For 12 crystals of four elements, the densities of states near the Fermi level given here come from revPBE calculations run in PySCF 2.15.1. Structures used here come from an earlier relaxation with PBE. The mean atomic mass is not a calculated result but follows from the formula. Not every crystal listed here has necessarily been made. Some are known only from calculations, which cannot show whether synthesis is possible.

| crystal | mean atomic mass (u) | DOS within 0.2 eV of the Fermi level (states/eV per atom) |
|---|---|---|
| AlGaAsN (P3m1) | 46.4 | 0.08 |
| Li2TiTeO6 (Pmm2) | 28.5 | 0.08 |
| GaInAsN (P3m1) | 68.4 | 0.11 |
| TaNbAsP (Imm2) | 94.9 | 0.17 |
| Al3SbAsP3 (Pmm2) | 46.3 | 0.21 |
| Cd3Si3B2C2 (P-6m2) | 46.7 | 0.25 |
| AlGaSbN (P3m1) | 58.1 | 0.35 |
| Ba2TaRuO6 (Fm-3m) | 65.3 | 0.35 |
| InAgSO (P3m1) | 67.7 | 0.42 |
| Cd3Pb3B2C2 (P-6m2) | 100.4 | 0.42 |
| Cd2BiAsTe6 (P31m) | 127.4 | 0.59 |
| Cd2BiAsSe6 (P31m) | 98.3 | 0.69 |

The mean density of states near the Fermi level is 0.49 states/eV per atom for the 4 crystals that contain cadmium and 0.22 states/eV per atom for all others. The mean atomic mass tends to follow the density of states near the Fermi level: a higher density of states near the Fermi level usually comes with a higher mean atomic mass. AlGaSbN and TaNbAsP go against this tendency: AlGaSbN has the higher density of states near the Fermi level (0.35 states/eV per atom against 0.17 states/eV per atom), yet its mean atomic mass is lower (58.1 u against 94.9 u).